The density and volume per atom of crystals that contain arsenic from calculation

I calculated the density and volume per atom of 9 crystals that contain arsenic with rev-vdW-DF2, using VASP 6.6.1, and collect the results in the table below. I obtained the mean atomic mass from the chemical formula alone, not from the calculations.

| crystal | structure | mean atomic mass (u) | density (g/cm³) | volume per atom (Å³) |
|---|---|---|---|---|
| BaInAuAs2 | P3m1 | 119.8 | 7.10 | 28.0 |
| WMoAs2I2 | P-6m2 | 113.9 | 8.72 | 21.7 |
| AsI3 | P6_3 | 113.9 | 4.86 | 38.9 |
| Sn4Sb3AsTe8S2 | Cm | 111.1 | 6.12 | 30.1 |
| ScAs | rock salt | 59.9 | 4.91 | 20.3 |
| Ga2AsN | Cm | 57.1 | 5.73 | 16.6 |
| AsS | rock salt | 53.5 | 4.64 | 19.1 |
| AlB3As2N2 | Pmm2 | 29.7 | 3.61 | 13.6 |
| AsF5 | P6_3/mmc | 28.3 | 3.23 | 14.6 |

Crystals with a larger volume per atom tend to have a higher mean atomic mass as well, although the trend is not strict. The trend breaks down for AsI3 relative to BaInAuAs2. Its volume per atom is larger, at 38.9 Å³ against 28.0 Å³, but its mean atomic mass is lower, at 113.9 u against 119.8 u.